Calculated with MS-B86bl in VASP, the density and formation energy of 9 crystals that contain copper are collected in the table below.

```
crystal,structure,density (g/cm³),formation energy (eV/atom)
TiAlNiCu,F-43m,6.3,-0.5164
Cu6SiO8,F-43m,3.9,-0.4970
GaCuS2,I-42d,4.3,-0.4841
Ga2Cu2SeS3,C2,4.7,-0.4592
GaCuSeS,Cc,5.0,-0.4396
GaCuSe2,I-42d,5.4,-0.4062
Ti3Cu4,I4/mmm,6.9,-0.1633
TiCu7,Fm-3m,8.4,0.0727
Nb3Cu4,I4/mmm,8.7,0.1423
```

By and large, density increases along with formation energy across these crystals. Compare Ga2Cu2SeS3 with TiAlNiCu. The formation energy of Ga2Cu2SeS3 is higher (−0.4592 eV/atom against −0.5164 eV/atom), yet its density (4.7 g/cm³) is lower than that of TiAlNiCu (6.3 g/cm³). The 4 crystals that contain gallium have a mean formation energy of −0.4473 eV/atom. The others average −0.1923 eV/atom.